## Minimum direct gap and shear modulus of crystals that contain cadmium

For 7 crystals that contain cadmium, we calculated the minimum direct gap and shear modulus with PBE in the unnamed plane-wave code, and the results are collected in the table below.

```
crystal	minimum direct gap (eV)	shear modulus (GPa)
CdZnS2 (R3m)	1.28	23
ZnCdTe2 (R3m)	0.62	17
In2CdO4 (spinel)	0.98	45
Mg2CdHgSe4 (Pmm2)	0.93	15
ZnCd3Se4 (P-43m)	0.61	17
Cd2TeSe (P3m1)	0.17	14
HfCd2O4 (Pbam)	1.37	42
```

- Of all entries, In2CdO4 has the highest shear modulus (45 GPa) and Cd2TeSe the lowest (14 GPa).
- There is a clear tendency for the minimum direct gap to be larger in crystals whose shear modulus is higher.
- One departure from this trend involves ZnCd3Se4 and Mg2CdHgSe4: although the shear modulus of ZnCd3Se4 is higher (17 GPa versus 15 GPa), its minimum direct gap, 0.61 eV, is smaller than that of Mg2CdHgSe4, 0.93 eV.
- For the 3 entries that contain selenium, the mean shear modulus is 15 GPa, against 32 GPa for the others.